## Results for crystals of space group Amm2 that contain tellurium: volume per atom, formation energy and density

In Quantum ESPRESSO 7.5, we ran PBEsol calculations on 12 crystals of space group Amm2 that contain tellurium. The table holds the resulting volume per atom, formation energy and density. Keep in mind that the mean atomic mass is given by the formula. It is not an output of the calculations.

```
crystal	mean atomic mass (u)	volume per atom (Å³)	formation energy (eV/atom)	density (g/cm³)
Hg4Te2SeS	146.07	30.835	-0.129	7.87
ZnHg3TeSe2S	123.09	27.668	-0.226	7.39
Cd2Hg2TeSeS2	112.09	28.209	-0.327	6.60
ZnCdCu4Pb2Te8	116.70	29.592	-0.099	6.55
Cd2Pb2TeSeS2	113.74	30.682	-0.384	6.16
Ag2Bi2TeSCl4	93.52	25.496	-0.594	6.09
Na4Au2TeC	78.19	23.564	-0.012	5.51
ZnCd3TeSe2S	90.03	27.201	-0.483	5.50
Zn2Cd2TeSeS2	78.28	24.804	-0.559	5.24
CsK3Ti2Ag4Te8	99.90	32.325	-0.670	5.13
Mg2Cd2TeSeS2	68.02	26.828	-0.849	4.21
Mg4Te2SeS	57.93	28.485	-1.031	3.38
```

The formation energy ranges from −1.031 eV/atom for Mg4Te2SeS to −0.012 eV/atom for Na4Au2TeC. Crystals with a higher density tend to have a higher formation energy as well.

Not every pair fits. Take Cd2Hg2TeSeS2 (density 6.60 g/cm³, formation energy −0.327 eV/atom) and Na4Au2TeC (density 5.51 g/cm³, formation energy −0.012 eV/atom): Cd2Hg2TeSeS2 has the higher density, yet its formation energy is lower. Na4Au2TeC (density 5.51 g/cm³, formation energy −0.012 eV/atom) and ZnCd3TeSe2S (density 5.50 g/cm³, formation energy −0.483 eV/atom) show that two crystals with nearly equal density can differ clearly in formation energy.